**Tin vacancies in crystals that contain arsenic: maximum shift of a host atom and outward shift of the neighbours**

The table lists the maximum shift of a host atom and outward shift of the neighbours of 6 tin vacancies in crystals that contain arsenic, calculated with PET-OMat-S in UPET.

```
crystal     crystal structure                                                               defect  max. shift of a host atom (Å)  mean outward shift of neighbours (Å)
SnAs                rock salt                                         Sn vacancy, cell of 31 atoms                           0.12                                 0.117
ZnSnAsP                  P3m1                                         Sn vacancy, cell of 35 atoms                           0.37                                -0.223
BeCdSn2As4              I-42m                                         Sn vacancy, cell of 31 atoms                           0.27                                -0.253
ZnSnAs2                  P3m1                                         Sn vacancy, cell of 35 atoms                           0.34                                -0.275
CdSnAs2                 P-4m2                                         Sn vacancy, cell of 31 atoms                           0.44                                -0.407
Mg2SiSnAs4                 C2  Sn vacancy, −3% biaxial strain in the (110) plane, cell of 31 atoms                           0.85                                -0.595
```

At 0.85 Å, the maximum shift of a host atom of the Sn vacancy in Mg2SiSnAs4 is the largest. At 0.12 Å, that of the Sn vacancy in SnAs is the smallest. As a tendency, the maximum shift of a host atom is smaller where the outward shift of the neighbours is larger. An exception: the Sn vacancy in ZnSnAsP has a larger outward shift of the neighbours than the Sn vacancy in BeCdSn2As4 (-0.223 Å against -0.253 Å), and still its maximum shift of a host atom of 0.37 Å is larger than that of the Sn vacancy in BeCdSn2As4, 0.27 Å.